## Results for crystals that contain copper: density of states near the Fermi level, Fermi velocity and minimum optical phonon frequency

Calculations with HSE06 in the unnamed plane-wave code have given us the density of states near the Fermi level, Fermi velocity and minimum optical phonon frequency of 9 crystals that contain copper, which are set out in the table below. The mean atomic mass depends only on the formula, so it is not an outcome of the calculations.

| crystal | structure | mean atomic mass (u) | DOS within 0.2 eV of the Fermi level (states/eV per atom) | mean Fermi velocity (×10⁵ m/s) | min. optical phonon at Γ (cm⁻¹) |
|---|---|---|---|---|---|
| La2CuPd | P4/mmm | 111.95 | 0.8 | 4.851 | 47.31 |
| Ti2CuW | P4/mmm | 85.78 | 0.7 | 4.290 | 139.52 |
| Ti2CuRu | P4/mmm | 65.09 | 0.7 | 3.127 | 97.63 |
| TiCu | P4/nmm | 55.71 | 0.4 | 4.790 | 183.43 |
| In2Cu | P4/mmm | 97.73 | 0.3 | 13.029 | 64.19 |
| InNi2Cu | I4/mmm | 73.94 | 0.2 | 9.933 | 147.51 |
| InNiCuPd | Pmmm | 85.87 | 0.2 | 6.103 | 104.61 |
| InCuPd2 | I4/mmm | 97.80 | 0.2 | 12.442 | 118.80 |
| Al2NiCu | Heusler | 44.05 | 0.2 | 13.285 | 138.76 |

The table suggests that a higher Fermi velocity goes, more often than not, with a lower density of states near the Fermi level. The comparison between In2Cu and InNiCuPd runs the other way. Although the Fermi velocity of In2Cu is higher, at 13.029 ×10⁵ m/s against 6.103 ×10⁵ m/s, its density of states near the Fermi level is higher, at 0.3 states/eV per atom against 0.2 states/eV per atom. The mean Fermi velocity of the 3 crystals that contain titanium is 4.069 ×10⁵ m/s. The crystals that remain have a mean Fermi velocity of 9.941 ×10⁵ m/s.